Below are bulk modulus and shear modulus for 10 crystals of three elements. Every value comes from PET-MAD-S 1.6 calculations done in UPET.

```
crystal   structure  bulk modulus (GPa)  shear modulus (GPa)
ZnCd2Se3      I-4m2                51.8                19.70
Na4LiH5      I4/mmm                21.9                23.06
WMoO6        P4/nmm               116.0                77.00
InAgAu2        Pmm2                82.3                15.20
RuMoN2         R-3m               282.7               101.29
Zn6Bi3As       R-3m                48.6                 6.53
TaCu3S4       I-42m                82.5                20.10
WPbO5            Pc               124.0                49.82
TaWMo2      Heusler               200.3                96.97
AlTlAs2      P4/mmm                48.4                 9.58
```

At the top of the range sits RuMoN2, with a bulk modulus of 282.7 GPa. Na4LiH5 is at the bottom with 21.9 GPa. As a rule, though with exceptions, the shear modulus is higher in crystals whose bulk modulus is higher. Not every pair follows the tendency. The bulk modulus of InAgAu2 is higher than that of Na4LiH5 (82.3 GPa versus 21.9 GPa), while its shear modulus of 15.20 GPa is lower than the 23.06 GPa of Na4LiH5. Mean bulk modulus: 199.7 GPa for the 3 crystals that contain molybdenum, 65.6 GPa for all others.